Table: minimum direct gap, lattice parameter a and density for crystals of space group I4/mcm that contain oxygen

Below are 6 crystals of space group I4/mcm that contain oxygen with their minimum direct gap, lattice parameter a and density, as calculated in SIESTA with vdW-DF. The mean atomic mass in the table comes straight from the formula, not from the calculations.

| crystal | minimum direct gap (eV) | mean atomic mass (u) | a (Å) | density (g/cm³) |
|---|---|---|---|---|
| SrTiO3 | 1.84 | 37 | 5.6185 | 4.846 |
| LaAlO3 | 3.75 | 43 | 5.4519 | 6.170 |
| LaScO3 | 3.40 | 46 | 5.7937 | 5.558 |
| LaGaO3 | 3.00 | 51 | 5.6064 | 6.739 |
| SrHfO3 | 4.09 | 63 | 5.8407 | 7.273 |
| LaLuO3 | 2.65 | 72 | 6.0146 | 7.756 |

On the whole, the lattice parameter a and the mean atomic mass go up together: a larger lattice parameter a tends to come with a higher mean atomic mass. SrTiO3 and LaAlO3 do not follow this. The lattice parameter a of SrTiO3 is larger (5.6185 Å versus 5.4519 Å), but its mean atomic mass of 37 u is lower than the 43 u of LaAlO3. LaLuO3 comes out with the largest lattice parameter a, at 6.0146 Å, while LaAlO3 has the smallest lattice parameter a, at 5.4519 Å.